## Survey of crystals of space group I4mm that contain selenium with respect to formation energy, density, density of states near the Fermi level and mean nearest-neighbour distance

Listed below are 8 crystals of space group I4mm that contain selenium together with their formation energy, density, density of states near the Fermi level and mean nearest-neighbour distance. Each value is the result of a PBE calculation performed in GPAW.

| crystal | formation energy (eV/atom) | density (g/cm³) | DOS within 0.2 eV of the Fermi level (states/eV per atom) | mean nearest-neighbour distance (Å) |
|---|---|---|---|---|
| HgPb2Te2Se | -0.29 | 8.210 | 0.43 | 3.061 |
| HfWSe5 | -0.23 | 4.410 | 0.59 | 2.420 |
| TaVSe5 | -0.24 | 3.927 | 0.57 | 2.377 |
| TiWSe5 | -0.20 | 3.916 | 0.64 | 2.398 |
| ZrWSe5 | -0.28 | 3.860 | 0.57 | 2.421 |
| VMoSe5 | -0.06 | 3.555 | 0.71 | 2.344 |
| TaSbSe5 | 0.01 | 3.519 | 0.46 | 2.509 |
| WSnSe5 | 0.08 | 3.483 | 0.43 | 2.471 |

At the two ends of the range in mean nearest-neighbour distance are VMoSe5, with 2.344 Å, and HgPb2Te2Se, with 3.061 Å. There is a general tendency for the density of states near the Fermi level to be lower in crystals with a larger mean nearest-neighbour distance. Not every pair follows the trend, however. HfWSe5 has a larger mean nearest-neighbour distance than TaVSe5, with 2.420 Å compared with 2.377 Å, but its density of states near the Fermi level of 0.59 states/eV per atom is higher than the 0.57 states/eV per atom of TaVSe5. The sequence TiWSe5 2.398 Å, ZrWSe5 2.421 Å, HfWSe5 2.420 Å replaces one element by the next heavier member of its group. The mean nearest-neighbour distance neither rises nor falls consistently along it. With PBE, calculated volumes are typically a little above the measured values, and densities correspondingly a little below them.